### Calculated mean nearest-neighbour distance, band gap and maximum atomic spin moment of sheets that contain chlorine

For 7 sheets that contain chlorine I ran r2SCAN+rVV10 calculations in the unnamed code. The table shows the resulting mean nearest-neighbour distance, band gap and maximum atomic spin moment.

```
crystal               form  mean nearest-neighbour distance (Å)  band gap (eV)  max. spin moment of an atom (μB)
MnCl3             2 layers                                 2.28            0.5                               3.6
CdNiCl4       single layer                                 2.45            2.6                               1.6
NiHgCl4       single layer                                 2.45            2.4                               1.6
MnCrAl2Cl4O4      2 layers                                 2.03            0.4                               3.3
NiCl2         single layer                                 2.39            2.3                               1.6
CrCl3             2 layers                                 2.35            2.5                               2.7
CrClO             3 layers                                 2.09            1.6                               2.4
```

As a rough trend, the entries with a larger band gap also have a larger mean nearest-neighbour distance. It doesn't hold for every pair. For CrCl3 I get a band gap of 2.5 eV and a mean nearest-neighbour distance of 2.35 Å, for NiHgCl4 a band gap of 2.4 eV and a mean nearest-neighbour distance of 2.45 Å, so CrCl3 has the larger band gap but its mean nearest-neighbour distance is smaller.